Calculated elastic constant C11, elastic constant C44 and volume per atom for crystals of space group Pm-3m

Using VASP with r2SCAN+rVV10, I calculated the elastic constant C11, elastic constant C44 and volume per atom of 15 crystals of space group Pm-3m, as listed below. I took the mean atomic mass directly from the formula, as it did not come out of the calculations.

| crystal | C11 (GPa) | mean atomic mass (u) | C44 (GPa) | volume per atom (Å³) |
|---|---|---|---|---|
| NbO | 577.8 | 54.45 | 125 | 12.43 |
| LaB6 | 497.3 | 29.11 | 96 | 10.19 |
| HfRh3B | 450.2 | 99.61 | 96 | 13.68 |
| Hf3NbO8 | 582.7 | 63.03 | 79 | 10.49 |
| Sc3PbB | 200.5 | 70.58 | 65 | 20.37 |
| Ca3BiN | 131.4 | 68.64 | 55 | 23.29 |
| Y3InO | 157.5 | 79.51 | 54 | 21.52 |
| LaRh3B | 320.2 | 91.69 | 53 | 15.36 |
| Ca3PN | 161.5 | 33.04 | 50 | 20.75 |
| YB6 | 483.5 | 21.97 | 40 | 9.74 |
| La3InO | 133.1 | 109.51 | 39 | 25.97 |
| TiO | 274.0 | 31.93 | 33 | 11.12 |
| LuB6 | 468.1 | 34.26 | 21 | 9.58 |
| Fe4N | 314.7 | 47.48 | 7 | 10.88 |
| Sn | 140.5 | 118.71 | 6 | 28.17 |

There was a general tendency for a higher elastic constant C11 to go with a smaller volume per atom. One exception was NbO: its elastic constant C11 was higher than that of LuB6 (577.8 GPa against 468.1 GPa), yet its volume per atom was larger (12.43 Å³ against 9.58 Å³).